The table below collects the formation energy, density and mean nearest-neighbour distance for 9 crystals that contain gold. Every value comes from an r2SCAN calculation carried out in the unnamed code.

```
crystal	formation energy (eV/atom)	density (g/cm³)	mean nearest-neighbour distance (Å)
AlAuS2 (P3m1)	-0.693	6.577	2.37
BaAu5 (P6/mmm)	-0.486	13.959	2.91
AuBiO2 (P4mm)	-0.352	11.555	2.28
InAgAu2 (F-43m)	-0.103	13.917	2.88
Cu2Au (cubic Laves)	0.019	13.323	2.57
Ni2Cu3Au3 (P2/m)	0.044	13.789	2.58
Al3Au (P6_3/mmc)	0.044	6.571	2.59
AuHg3 (Pm-3n)	0.102	14.986	2.89
AuCSN (R3m)	0.437	4.992	1.52
```

Among the crystals listed, the largest mean nearest-neighbour distance belongs to BaAu5 (2.91 Å) and the smallest mean nearest-neighbour distance to AuCSN (1.52 Å). Looking at the mean nearest-neighbour distance and the density side by side, the two tend to increase together: a larger mean nearest-neighbour distance mostly comes with a higher density. An example that runs the other way is Al3Au, whose mean nearest-neighbour distance of 2.59 Å is larger than the 2.28 Å of AuBiO2, while its density, 6.571 g/cm³, is lower than the 11.555 g/cm³ found for AuBiO2. With mean nearest-neighbour distances of 2.58 Å and 2.59 Å, Ni2Cu3Au3 and Al3Au are almost alike in this respect, yet their densities differ clearly, at 13.789 g/cm³ and 6.571 g/cm³.